# A look at minimum optical phonon frequency, Debye temperature and shear modulus in crystals that contain sulfur

For 10 crystals that contain sulfur, the minimum optical phonon frequency, Debye temperature and shear modulus listed here come from calculations with PET-OMAD-S, carried out in UPET.

```
crystal  structure  min. optical phonon at Γ (cm⁻¹)  elastic Debye temperature (K)  shear modulus (GPa)
HfS        WC type                              319                            410               105.90
Ca2MgS3      P-3m1                              127                            468                40.74
CuSiAsS        R3m                               66                            367                37.72
LiAgS2        Pnnm                               50                            251                16.26
Sc2TeS2       Immm                               48                            329                32.23
TlBiS2        R-3m                               42                            189                21.75
Pb3Te2S      P-3m1                               41                            163                19.15
Mg4Te3S         Cm                               36                            198                11.88
WPbS4       I4_1/a                               32                            167                12.28
Hg2TeS         R3m                               15                            134                11.85
```

The Debye temperature spans a range from 134 K for Hg2TeS up to 468 K for Ca2MgS3. As a rule, crystals with a higher minimum optical phonon frequency here also have a higher Debye temperature, though the pattern is not without exceptions. The trend does not always hold. HfS has a higher minimum optical phonon frequency than Ca2MgS3 (319 cm⁻¹ against 127 cm⁻¹), yet its Debye temperature is lower: 410 K compared with 468 K. Among the 4 entries that contain tellurium, the mean Debye temperature is 206 K, while for the others it is 309 K.